We calculate minimum direct gaps for 8 crystals that contain chlorine with PBE0, running the unnamed code, and list the results below. The structures come from an earlier relaxation with PBE, a different method from the one used here. The mean atomic mass follows from the formula of each crystal and is no output of the calculations.

\begin{tabular}{lrrr}
\hline
crystal & structure & mean atomic mass (u) & minimum direct gap (eV) \\
\hline
LiCl & rock salt & 21.2 & 8.37 \\
KCl & rock salt & 37.3 & 7.09 \\
NaCl & rock salt & 29.2 & 7.09 \\
RbCl & rock salt & 60.5 & 6.86 \\
K2In2IBr2Cl & P4mm & 78.7 & 3.82 \\
In2Ag2IBr2Cl & P4mm & 95.9 & 3.25 \\
InTlBrCl & P4mm & 108.6 & 3.09 \\
In2Tl2IBr2Cl & P4mm & 120.1 & 2.82 \\
\hline
\end{tabular}

Among these crystals, LiCl shows the largest minimum direct gap (8.37 eV), while In2Tl2IBr2Cl shows the smallest (2.82 eV). The minimum direct gap and the mean atomic mass tend to move in opposite directions: a larger minimum direct gap usually comes with a lower mean atomic mass. Averaged over the 4 crystals that contain indium, the minimum direct gap is 3.25 eV, against 7.35 eV for the rest.